**Computed maximum atomic spin moment and maximum gap near the Fermi level across point defects in crystals that contain fluorine**

For 9 point defects in crystals that contain fluorine, we calculated maximum atomic spin moment and maximum gap near the Fermi level with PBEsol, using SIESTA. The results are given in the following table. Structural relaxation had been done separately, with PBE, prior to the calculations reported here.

```
crystal,crystal structure,defect,max. spin moment of an atom (μB),max. gap near the Fermi level (eV)
CdPtF6,R-3,"Ga-doped, cell of 32 atoms",0.69,0.5
CsLaNF,R3m,"C-doped, cell of 28 atoms",0.58,0.9
SnF2,P4_12_12,"Ga-doped, cell of 24 atoms",0.56,1.3
Y2P3H6F3,P321,"P interstitial, cell of 43 atoms",0.42,1.9
KBe2BO3F2,R32,"Be vacancy, cell of 35 atoms",0.37,5.6
LiBiF6,R-3,"Sn-doped, cell of 32 atoms",0.15,3.0
AgHF2,R-3m,"F interstitial, cell of 53 atoms",0.09,1.8
LiF,rock salt,"Li vacancy, cell of 53 atoms",0.09,8.6
CsRbGeF6,F-43m,"Cs vacancy, cell of 35 atoms",0.05,6.0
```

The maximum gap near the Fermi level and the maximum atomic spin moment tend to move in opposite directions: a larger maximum gap near the Fermi level usually comes with a smaller maximum atomic spin moment. Not every pair follows the rule. For the Be vacancy in KBe2BO3F2 the maximum gap near the Fermi level is 5.6 eV and for the F interstitial in AgHF2 it is 1.8 eV, yet the maximum atomic spin moment of the Be vacancy in KBe2BO3F2 (0.37 μB) is larger than that of the F interstitial in AgHF2 (0.09 μB). Among these crystals, the Li vacancy in LiF has the largest maximum gap near the Fermi level (8.6 eV), while Ga-doped CdPtF6 has the smallest (0.5 eV).